The table below lists maximum atomic spin moment, maximum gap near the Fermi level and defect formation energy for 6 point defects in crystals that contain hafnium, all calculated with PBEsol in Quantum ESPRESSO 7.5.

| crystal | crystal structure | defect | max. spin moment of an atom (μB) | max. gap near the Fermi level (eV) | defect formation energy (eV) |
|---|---|---|---|---|---|
| HfTiO4 | P-42_1m | Hf vacancy, cell of 23 atoms | 0.7 | 2.260 | 16.528 |
| Zr2HfSiO8 | I-4 | Zr vacancy (4-fold site), cell of 23 atoms | 0.6 | 3.667 | 16.474 |
| Zr2HfTiO8 | I-42m | Zr vacancy, cell of 23 atoms | 0.4 | 2.982 | 16.633 |
| Zr3HfS8 | P1 | F interstitial, cell of 25 atoms | 0.2 | 0.358 | -1.917 |
| ZrHf3O8 | P2/m | Hf vacancy (site 1 of 2), cell of 23 atoms | 0.6 | 3.414 | 17.760 |
| Li2HfMoO6 | R3 | F interstitial, cell of 41 atoms | 0.4 | 0.924 | -0.304 |

As a rule, crystals with a higher defect formation energy here also have a larger maximum gap near the Fermi level, though not every pair follows it. Look at the Zr vacancy in Zr2HfTiO8 and the Zr vacancy in Zr2HfSiO8 to see that the rule is not strict: the Zr vacancy in Zr2HfTiO8 has a higher defect formation energy (16.633 eV against 16.474 eV), but a smaller maximum gap near the Fermi level (2.982 eV against 3.667 eV).

We treat neutral defects only, with energies given for exchange of atoms with the pure elements.